### Table: formation energy, mean nearest-neighbour distance, elastic constant C13 and Poisson's ratio of crystals of three elements

Below are 14 crystals of three elements with their formation energy, mean nearest-neighbour distance, elastic constant C13 and Poisson's ratio. All values were calculated with MACE-MPA-0 in MACE.

\begin{tabular}{lrrrr}
\hline
crystal & formation energy (eV/atom) & mean nearest-neighbour distance (Å) & C13 (GPa) & Poisson's ratio \\
\hline
ZrMoN2 (P-3m1) & -0.74 & 2.2443 & 224.7 & 0.3229 \\
ZrTiO4 (R-3m) & -3.17 & 2.1164 & 207.3 & 0.3409 \\
NbGaCo2 (P4/mmm) & -0.24 & 2.5367 & 156.2 & 0.3311 \\
Ni3RuSi8 (P4/mmm) & -0.37 & 2.3634 & 154.0 & 0.3874 \\
Ta2VN3 (P-6) & -0.92 & 2.0391 & 149.9 & 0.3720 \\
Ta2Co3Si4 (P-3m1) & -0.29 & 2.3415 & 145.6 & 0.3468 \\
Al2CoCu (P4/mmm) & -0.42 & 2.4918 & 131.0 & 0.3033 \\
Al5CoRu4 (P4/mmm) & -0.65 & 2.5759 & 110.4 & 0.2412 \\
TiAl3Co2 (P-3m1) & -0.21 & 2.5294 & 53.6 & 0.3133 \\
LiScO2 (P4\_12\_12) & -2.97 & 1.9841 & 37.6 & 0.3519 \\
Mg6ZnS7 (R-3m) & -1.29 & 2.5930 & 37.1 & 0.2481 \\
CaSiGe (R3m) & -0.44 & 2.6723 & 32.7 & 0.2404 \\
SrCaO2 (P-3m1) & -2.85 & 2.5090 & 23.6 & 0.2829 \\
Li2AgP (P6\_3/mmc) & -0.50 & 2.5247 & 13.1 & 0.3013 \\
\hline
\end{tabular}

There is a general tendency for the Poisson's ratio to be lower where the mean nearest-neighbour distance is larger. There are exceptions, such as NbGaCo2 compared with Al2CoCu. The mean nearest-neighbour distance is larger for NbGaCo2, at 2.5367 Å rather than 2.4918 Å, and yet the Poisson's ratio is higher, at 0.3311 rather than 0.3033. Of all the crystals here, Ni3RuSi8 has the highest Poisson's ratio (0.3874) and CaSiGe the lowest (0.2404).